# Calculated work function and density of states near the Fermi level for a set of films with (100) faces

Gathered in the table are 15 films with (100) faces, together with their work function and density of states near the Fermi level as calculated with VASP using PBE.

```json
[
  {"crystal": "AlCu(100)", "crystal structure": "C2/m", "film": "10.9 Å", "work function (eV)": 4.07, "DOS within 0.2 eV of the Fermi level (states/eV per atom)": 0.321},
  {"crystal": "HfPtSi2(100)", "crystal structure": "Pmn2_1", "film": "6.2 Å", "work function (eV)": 4.37, "DOS within 0.2 eV of the Fermi level (states/eV per atom)": 0.446},
  {"crystal": "Zr2Si3Ge(100)", "crystal structure": "C2", "film": "9.0 Å", "work function (eV)": 3.93, "DOS within 0.2 eV of the Fermi level (states/eV per atom)": 0.478},
  {"crystal": "MnGaGe(100)", "crystal structure": "P4/nmm", "film": "7.9 Å", "work function (eV)": 4.53, "DOS within 0.2 eV of the Fermi level (states/eV per atom)": 0.529},
  {"crystal": "CoAuGe2(100)", "crystal structure": "Pmn2_1", "film": "7.3 Å", "work function (eV)": 4.50, "DOS within 0.2 eV of the Fermi level (states/eV per atom)": 0.547},
  {"crystal": "WP(100)", "crystal structure": "–", "film": "9 Å, P at the surface", "work function (eV)": 4.94, "DOS within 0.2 eV of the Fermi level (states/eV per atom)": 0.560},
  {"crystal": "MoSiGe(100)", "crystal structure": "I4mm", "film": "9.8 Å", "work function (eV)": 4.67, "DOS within 0.2 eV of the Fermi level (states/eV per atom)": 0.567},
  {"crystal": "LaCu2Ge2(100)", "crystal structure": "I4/mmm", "film": "6.4 Å", "work function (eV)": 3.91, "DOS within 0.2 eV of the Fermi level (states/eV per atom)": 0.571},
  {"crystal": "CuSe2(100)", "crystal structure": "Pnnm", "film": "10.1 Å", "work function (eV)": 5.01, "DOS within 0.2 eV of the Fermi level (states/eV per atom)": 0.618},
  {"crystal": "WAs2(100)", "crystal structure": "C2/m", "film": "8.0 Å", "work function (eV)": 4.61, "DOS within 0.2 eV of the Fermi level (states/eV per atom)": 0.689},
  {"crystal": "ScAgHg(100)", "crystal structure": "–", "film": "7 Å, Hg at the surface", "work function (eV)": 3.95, "DOS within 0.2 eV of the Fermi level (states/eV per atom)": 0.778},
  {"crystal": "CoMoSi(100)", "crystal structure": "Pnma", "film": "12.1 Å", "work function (eV)": 4.78, "DOS within 0.2 eV of the Fermi level (states/eV per atom)": 0.964},
  {"crystal": "TaW(100)", "crystal structure": "P2/m", "film": "3.8 Å", "work function (eV)": 3.99, "DOS within 0.2 eV of the Fermi level (states/eV per atom)": 1.071},
  {"crystal": "AlCoCu(100)", "crystal structure": "I4mm", "film": "4.3 Å", "work function (eV)": 4.21, "DOS within 0.2 eV of the Fermi level (states/eV per atom)": 1.348},
  {"crystal": "LaScSi(100)", "crystal structure": "I4/mmm", "film": "8.7 Å", "work function (eV)": 2.96, "DOS within 0.2 eV of the Fermi level (states/eV per atom)": 1.500}
]
```

Within this table, the work function and the density of states near the Fermi level show no clear relation to each other. The comparison of Zr2Si3Ge(100) and TaW(100) is instructive: their work functions, 3.93 eV and 3.99 eV, nearly coincide, yet their densities of states near the Fermi level of 0.478 states/eV per atom and 1.071 states/eV per atom are clearly apart.